**The band gap, mean nearest-neighbour distance and in-plane Young's modulus of sheets that contain tellurium**

This table gives 19 sheets that contain tellurium and their band gap, mean nearest-neighbour distance and in-plane Young's modulus. All values come from PBE calculations run in the unnamed plane-wave code.

```
crystal      band gap (eV)  mean nearest-neighbour distance (Å)  in-plane Young's modulus (N/m)
InGeSbTe4             0.00                               2.9541                              57
Sc2Te3                0.60                               2.8884                              62
GaTe                  1.43                               2.5856                              54
GaInTe2               1.21                               2.7232                              45
Al2TeSe               1.70                               2.5705                              60
MnPTe3                0.00                               2.5252                              37
Ga2TeSe               1.23                               2.5357                              58
Ga4Te2SeS             1.34                               2.4934                              60
In2TeSe               1.15                               2.7787                              41
Ga3InTe2SeS           1.15                               2.5335                              54
GaIn3Te2SeS           1.27                               2.6143                              46
HfTeSe                0.00                               2.7564                              54
ZrSnTe4               0.00                               2.9271                              30
Bi4Te3Se2S            0.86                               2.9942                              59
AlInTe2               1.46                               2.7367                              46
SnTeSe                0.00                               2.8384                              23
Al3Ga2InTe6           1.75                               2.6306                              52
YGeSbTe4              0.00                               2.9740                              58
Al3GaIn2Te6           1.60                               2.6624                              49
```

No clear link between the band gap and the in-plane Young's modulus appears in these data. The lowest in-plane Young's modulus is found for SnTeSe, with 23 N/m. The highest is found for Sc2Te3, with 62 N/m.